Calculated density and Fermi velocity of crystals of three elements

The entries of the following table give the density and Fermi velocity of 10 crystals of three elements, as computed with PBEsol in VASP.

| crystal | structure | density (g/cm³) | mean Fermi velocity (×10⁵ m/s) |
|---|---|---|---|
| NiPt2W | P4/mmm | 18.7 | 2.31 |
| FePd2Ir | Heusler | 13.6 | 2.40 |
| Hf2TaC | Imm2 | 14.1 | 2.92 |
| CoNiRu2 | P-6m2 | 11.1 | 3.43 |
| In2CO | P3m1 | 6.5 | 4.25 |
| BaInPt | P-6m2 | 8.6 | 4.49 |
| MgSiGe | R3m | 3.5 | 7.88 |
| Al2CuAg | P-3m1 | 5.6 | 10.03 |
| InCu2Sn | P4/mmm | 8.5 | 10.34 |
| LiZnCu2 | Heusler | 6.9 | 10.99 |

In these crystals, a higher density generally goes along with a lower Fermi velocity. The trend does not hold for every pair. For LiZnCu2 the density is 6.9 g/cm³, higher than the 3.5 g/cm³ of MgSiGe, but the Fermi velocity of LiZnCu2 is 10.99 ×10⁵ m/s, which is higher than the 7.88 ×10⁵ m/s found for MgSiGe. Although the density of BaInPt (8.6 g/cm³) is close to that of InCu2Sn (8.5 g/cm³), the Fermi velocity is 4.49 ×10⁵ m/s for the one and 10.34 ×10⁵ m/s for the other.